We report the lattice parameter a and c-axis product of resistivity and mean free path of 8 crystals of space group P3m1 that contain carbon. All values were obtained from PBEsol calculations performed with VASP 6.6.1.

```
crystal    a (Å)  c-axis product of resistivity and mean free path (×10⁻¹⁶ Ω m²)
HfCrC     3.0350                                                           20.00
TaNb2WC2  3.0929                                                           13.38
Hf2NbCN2  3.1798                                                           12.20
NbVCO     2.9005                                                           22.02
ZrNbCN    3.1302                                                           14.24
Ta3MoC2   3.0864                                                           15.69
TiTaCN    2.9620                                                           13.93
TaNb2CN2  2.9627                                                           34.30
```

The c-axis product of resistivity and mean free path ranges from 12.20 ×10⁻¹⁶ Ω m² for Hf2NbCN2 to 34.30 ×10⁻¹⁶ Ω m² for TaNb2CN2. In general, the c-axis product of resistivity and mean free path is smaller where the lattice parameter a is larger, although the relation is not strict. This tendency is not without exceptions. Although HfCrC has the larger lattice parameter a (3.0350 Å against 2.9620 Å for TiTaCN), its c-axis product of resistivity and mean free path of 20.00 ×10⁻¹⁶ Ω m² is larger than that of TiTaCN, 13.93 ×10⁻¹⁶ Ω m².